For 12 crystals that contain nitrogen, the mean nearest-neighbour distance, elastic constant C33, elastic constant C44 and elastic constant C13 were calculated with MACE-MPA-0+D3(BJ) in MACE 0.3.16 and are given in the table.

```
crystal     structure  mean nearest-neighbour distance (Å)  C33 (GPa)  C44 (GPa)  C13 (GPa)
YScN2           P-4m2                               2.1603     140.78       45.2        116
ScAlIn2N4       P-42m                               1.9985     159.09       69.9        114
Ba2TaGaN4        P4mm                               2.1527     162.69       34.3         66
Al3BP2N2        P-4m2                               1.9455     203.62       96.6        107
B6Sb5N           P31m                               1.9765     218.02       40.2         76
Zr3Si3N8          P-6                               1.8305     239.90       12.9         79
Al2GaIn3N6       P3m1                               1.9974     284.27       43.5         85
TaAgN2           R-3m                               2.0972     314.98       34.2         93
YSc2InN4          R3m                               2.3001     324.34      116.4         93
YSc3InN5          R3m                               2.2801     330.15      116.0         96
LaSc2N3         P-3m1                               2.3323     359.13      113.7        102
Y2AlInN4          R3m                               2.2790     364.18       88.2        102
```

Where the mean nearest-neighbour distance is larger, the elastic constant C44 is mostly higher too. The tendency fails for Ba2TaGaN4 and Al3BP2N2. Although Ba2TaGaN4 has the larger mean nearest-neighbour distance (2.1527 Å against 1.9455 Å), its elastic constant C44 is lower (34.3 GPa against 96.6 GPa). The largest mean nearest-neighbour distance in the table belongs to LaSc2N3 (2.3323 Å), the smallest to Zr3Si3N8 (1.8305 Å).